The table below lists the calculated longitudinal speed of sound, transverse speed of sound, bulk modulus and maximum zone-centre phonon frequency without LO shift of 13 crystals that contain platinum. All values were obtained with PBEsol in the unnamed plane-wave code.

```
crystal,structure,longitudinal speed of sound (km/s),transverse speed of sound (km/s),bulk modulus (GPa),"max. phonon at Γ, no LO shift (cm⁻¹)"
CuPtIrRu,P4mm,5.306,2.96,279.9,257.9
CuPt8,I4/mmm,4.371,2.05,276.2,190.7
AuPt7,Fm-3m,4.110,1.75,272.4,199.9
Pt2B,Pnnm,4.416,1.89,253.9,603.6
MnPt3,Cu3Au type,4.614,2.39,250.2,210.1
Ta3Pt,Pm-3n,4.568,2.37,242.5,232.8
V8Pt,I4/mmm,6.042,2.89,215.6,344.5
CoPtSi2,Pmc2_1,5.879,3.20,206.0,438.9
Ti2CrPt,Heusler,5.542,2.77,205.8,282.0
PtSi,Pnma,4.907,2.50,196.1,404.6
Hf4PdPt3Ge4,P-43m,4.440,2.27,159.8,212.2
Al3NiPt,P3m1,5.871,3.29,151.3,385.5
Pt4GeTe5,R-3m,3.776,1.86,110.7,147.0
```

Of all the entries, Pt2B shows the highest maximum zone-centre phonon frequency without LO shift and Pt4GeTe5 the lowest: 603.6 cm⁻¹ against 147.0 cm⁻¹. A higher longitudinal speed of sound usually goes along with a higher maximum zone-centre phonon frequency without LO shift, although the pattern is not strict. One departure from the rule concerns CuPtIrRu and Pt2B. Although CuPtIrRu has the higher longitudinal speed of sound (5.306 km/s, compared with 4.416 km/s), its maximum zone-centre phonon frequency without LO shift of 257.9 cm⁻¹ is lower than the 603.6 cm⁻¹ of Pt2B. Pt2B and Hf4PdPt3Ge4 have nearly the same longitudinal speed of sound, 4.416 km/s and 4.440 km/s, but clearly different maximum zone-centre phonon frequencies without LO shift: 603.6 cm⁻¹ and 212.2 cm⁻¹.